For 16 films that contain tellurium, the table reports electron affinity, band gap and ionisation energy as obtained from calculations with LDA. These calculations were carried out in VASP. The geometries used here come from an earlier relaxation with PBE.

```json
[
  {"crystal": "MgTe(110)", "crystal structure": "zinc blende", "film": "20.7 Å", "electron affinity (eV)": 3.8, "band gap (eV)": 2.250, "ionisation energy (eV)": 6.00},
  {"crystal": "LiInTe2(110)", "crystal structure": "I-42d", "film": "9.2 Å", "electron affinity (eV)": 4.2, "band gap (eV)": 1.559, "ionisation energy (eV)": 5.80},
  {"crystal": "MgCdTe2(11-20)", "crystal structure": "R3m", "film": "9.3 Å", "electron affinity (eV)": 4.1, "band gap (eV)": 1.728, "ionisation energy (eV)": 5.78},
  {"crystal": "BeCdTeSe(11-20)", "crystal structure": "P3m1", "film": "12.5 Å", "electron affinity (eV)": 4.3, "band gap (eV)": 1.395, "ionisation energy (eV)": 5.70},
  {"crystal": "ZnCdTeSe(11-20)", "crystal structure": "R3m", "film": "19.7 Å", "electron affinity (eV)": 4.8, "band gap (eV)": 0.841, "ionisation energy (eV)": 5.61},
  {"crystal": "HgCdTe2(11-20)", "crystal structure": "R3m", "film": "9.4 Å", "electron affinity (eV)": 4.5, "band gap (eV)": 0.812, "ionisation energy (eV)": 5.34},
  {"crystal": "Ge2TeS(010)", "crystal structure": "Cm", "film": "4.0 Å", "electron affinity (eV)": 4.2, "band gap (eV)": 0.958, "ionisation energy (eV)": 5.19},
  {"crystal": "Bi2Sb2Te3Se3(010)", "crystal structure": "Cm", "film": "8.4 Å", "electron affinity (eV)": 4.4, "band gap (eV)": 0.807, "ionisation energy (eV)": 5.17},
  {"crystal": "Ge5Te4S(010)", "crystal structure": "Cm", "film": "8.3 Å", "electron affinity (eV)": 4.3, "band gap (eV)": 0.765, "ionisation energy (eV)": 5.06},
  {"crystal": "GeTe(11-20)", "crystal structure": "R3m", "film": "16.9 Å", "electron affinity (eV)": 4.4, "band gap (eV)": 0.635, "ionisation energy (eV)": 5.02},
  {"crystal": "Ge4SnTe4S(010)", "crystal structure": "Cm", "film": "4.2 Å", "electron affinity (eV)": 4.2, "band gap (eV)": 0.807, "ionisation energy (eV)": 5.01},
  {"crystal": "KInTe2(101)", "crystal structure": "I4/mcm", "film": "11.3 Å", "electron affinity (eV)": 3.8, "band gap (eV)": 1.192, "ionisation energy (eV)": 5.01},
  {"crystal": "Ge2SnTe3(010)", "crystal structure": "Cm", "film": "8.6 Å", "electron affinity (eV)": 4.3, "band gap (eV)": 0.626, "ionisation energy (eV)": 4.96},
  {"crystal": "Ge2BiSbTe5(010)", "crystal structure": "Cm", "film": "12.3 Å", "electron affinity (eV)": 4.3, "band gap (eV)": 0.548, "ionisation energy (eV)": 4.87},
  {"crystal": "SnPbTeS(11-20)", "crystal structure": "R3m", "film": "11.0 Å", "electron affinity (eV)": 4.2, "band gap (eV)": 0.476, "ionisation energy (eV)": 4.72},
  {"crystal": "Na4MgTe2Cl2(100)", "crystal structure": "I4/mmm", "film": "8.8 Å", "electron affinity (eV)": 3.5, "band gap (eV)": 1.061, "ionisation energy (eV)": 4.53}
]
```

At 6.00 eV, the ionisation energy of MgTe(110) is the highest in the set. At 4.53 eV, that of Na4MgTe2Cl2(100) is the lowest. Crystals with a larger band gap tend to have a higher ionisation energy. A counterexample is found in Na4MgTe2Cl2(100) and Ge5Te4S(010). With 1.061 eV against 0.765 eV, Na4MgTe2Cl2(100) has the larger band gap. With 4.53 eV against 5.06 eV, its ionisation energy is still lower than that of Ge5Te4S(010). Another exception involves KInTe2(101) and HgCdTe2(11-20). Here KInTe2(101) has a larger band gap, 1.192 eV versus 0.812 eV. Its ionisation energy of 5.01 eV is still lower than the 5.34 eV of HgCdTe2(11-20).